Here we look at 7 crystals of four elements. For each one, the mean nearest-neighbour distance and estimated Vickers hardness were computed with MACE-MPA-0, using MACE, and the results are collected in the table.

| crystal | mean nearest-neighbour distance (Å) | estimated Vickers hardness (GPa) |
|---|---|---|
| Al6As3P2N (P31m) | 2.2176 | 5 |
| Al2Ga5As5P2 (R3m) | 2.4396 | 6 |
| Al2Ga4As5P (P1) | 2.4423 | 5 |
| Ga4Sb2AsP (Pm) | 2.4811 | 4 |
| AlIn5As2P4 (Cm) | 2.5141 | 4 |
| Al4InSbAs4 (Imm2) | 2.5243 | 4 |
| Ga2In3SbAs4 (Imm2) | 2.6087 | 3 |

There is a tendency here, though not a strict law. A higher estimated Vickers hardness generally goes with a smaller mean nearest-neighbour distance. Not every pair follows this rule. Al2Ga5As5P2 has a higher estimated Vickers hardness than Al6As3P2N (6 GPa against 5 GPa), yet its mean nearest-neighbour distance is larger: 2.4396 Å against 2.2176 Å. Scanning the mean nearest-neighbour distance column, you will find the largest value for Ga2In3SbAs4, at 2.6087 Å, and the smallest for Al6As3P2N, at 2.2176 Å. We cannot tell from these calculations whether all of the crystals can be made. Some of them exist only on paper.